We calculated the bulk moduli of 19 crystals of space group P6_3/mmc with LDA, using the unnamed code. The results are given in the table. The mean atomic mass follows directly from the formula and was not calculated.

```
crystal  bulk modulus (GPa)  mean atomic mass (u)
MgO                     142                    20
CaO                     103                    28
Sc2AlC                   96                    32
Ti2GaC                  161                    44
SrO                      83                    52
NbC                     329                    52
ZrN                     279                    53
Zr2AlN                  158                    56
Ti2InN                  154                    56
RhB                     314                    57
Co                      274                    59
TiAs                    138                    61
Mg3Ir                    88                    66
WN2                     388                    71
Cu3Sn                   140                    77
LaF                      81                    79
TaCo3                   296                    89
TaRu3                   319                   121
Yb                       24                   173
```

We find no clear link between the mean atomic mass and the bulk modulus here.